**Computed net spin moment per atom and formation energy across crystals that contain nitrogen**

Here we compare net spin moment per atom and formation energy for 9 crystals that contain nitrogen. The values come from calculations with PBE, run in VASP 6.6.1. The calculations do not give the mean atomic mass. It follows directly from the formula.

```
crystal            net moment per atom (μB)  formation energy (eV/atom)  mean atomic mass (u)
TiNb2CrN4 (P2/m)                        0.0                     −1.0281                 42.71
Fe2Co2N (P4/mmm)                        1.6                     −0.0176                 48.71
Nb4CrN5 (C2/m)                          0.2                     −0.8808                 49.37
Fe3CoN (R3m)                            1.4                      0.2471                 48.09
CrFeCN (P-6m2)                          0.7                      0.0691                 33.46
HfCrCN (P4/mmm)                         0.6                     −0.7284                 64.13
Zr2CrCN2 (P-3m1)                        0.4                     −1.0281                 45.74
CrW4MoN6 (P1)                           0.2                     −0.2417                 80.61
ZrNb2Cr2N5 (Imm2)                       0.5                     −0.9110                 45.11
```

Fe2Co2N has the largest net spin moment per atom in the table, at 1.6 μB. TiNb2CrN4 has the smallest net spin moment per atom, at 0.0 μB. Look at net spin moment per atom and formation energy side by side. A larger net spin moment per atom usually comes with a higher formation energy. Not every crystal fits. ZrNb2Cr2N5 has a larger net spin moment per atom than CrW4MoN6 (0.5 μB against 0.2 μB), but a lower formation energy (−0.9110 eV/atom against −0.2417 eV/atom). Group the crystals by whether they contain iron. There are 3 that do, with a mean net spin moment per atom of 1.2 μB. The others have a mean of 0.3 μB.